### Young's moduli in a set of crystals that contain molybdenum

To get a feel for how such data can be read, we start from a table of 6 crystals that contain molybdenum. Their Young's moduli were calculated with rVV10 in Quantum ESPRESSO. The mean atomic mass in the table is not a result of the calculations. It follows directly from the chemical formula.

| crystal | structure | mean atomic mass (u) | Young's modulus (GPa) |
|---|---|---|---|
| MoS2 | P6_3/mmc | 53.36 | 90 |
| TaMo3C4 | Pm-3m | 64.61 | 420 |
| MoSe2 | R3m | 84.63 | 77 |
| MoSe2 | P6_3/mmc | 84.63 | 78 |
| WMoTe2Se2 | P-6m2 | 115.49 | 74 |
| MoTe2 | P6_3/mmc | 117.05 | 65 |

If we sort the table by Young's modulus, TaMo3C4 comes out on top with 420 GPa, and MoTe2 sits at the bottom with 65 GPa. As a rule of thumb for this table, a higher mean atomic mass mostly comes with a lower Young's modulus, even if not every pair of crystals follows it. The comparison of TaMo3C4 with MoS2 goes against the trend. Although TaMo3C4 has the higher mean atomic mass of the two, 64.61 u rather than 53.36 u, its Young's modulus is higher: 420 GPa against 90 GPa.